Effective electron mass, band gap and effective hole mass for a set of crystals of three elements

Calculations with r2SCAN+rVV10 in the unnamed plane-wave code were performed for 14 crystals of three elements, and the resulting effective electron mass, band gap and effective hole mass are collected in the table below. The crystal structures had been relaxed with PBEsol before these calculations. Unlike the other columns, the mean atomic mass was not calculated but derived from the formula.

| crystal | structure | electron mass (mₑ) | mean atomic mass (u) | band gap (eV) | hole mass (mₑ) |
|---|---|---|---|---|---|
| MnZn2S3 | I-4m2 | 0.50 | 47 | 2.7 | 0.901 |
| Ge4PbC5 | R3m | 0.34 | 56 | 0.9 | 0.412 |
| AlIn6As7 | I-4m2 | 0.03 | 89 | 0.4 | 0.073 |
| Lu3InN4 | C2/c | 0.32 | 87 | 1.4 | 0.488 |
| Mn2Sb2O7 | Fd-3m | 2.42 | 42 | 0.6 | 4.155 |
| Y2Mn2O7 | Fd-3m | 1.02 | 36 | 1.9 | 1.807 |
| CdPbTe2 | Cm | 0.86 | 144 | 1.1 | 0.557 |
| MgCoO2 | Pmn2_1 | 0.32 | 29 | 0.9 | 3.442 |
| Mg4ZnO5 | C2/m | 0.35 | 24 | 4.3 | 1.244 |
| GaBiO3 | R32 | 0.48 | 65 | 1.8 | 1.154 |
| Lu2Mn2O7 | Fd-3m | 0.99 | 52 | 1.9 | 1.639 |
| La2Mn2O7 | Fd-3m | 1.02 | 45 | 1.4 | 2.205 |
| Si3Ge6Sn | Cm | 0.19 | 64 | 0.4 | 0.111 |
| Mg6SnO7 | R-3m | 0.65 | 27 | 0.4 | 1.114 |

Mn2Sb2O7 is found to have the largest effective electron mass in the table (2.42 mₑ), while AlIn6As7 has the smallest (0.03 mₑ). A larger effective electron mass tends to go with a larger effective hole mass in this table. CdPbTe2 and MgCoO2 run against this tendency. Although CdPbTe2 has the larger effective electron mass (0.86 mₑ, compared with 0.32 mₑ for MgCoO2), its effective hole mass of 0.557 mₑ is smaller than the 3.442 mₑ of MgCoO2. A mean effective electron mass of 1.19 mₑ is found for the 5 crystals that contain manganese, compared with 0.39 mₑ for the rest.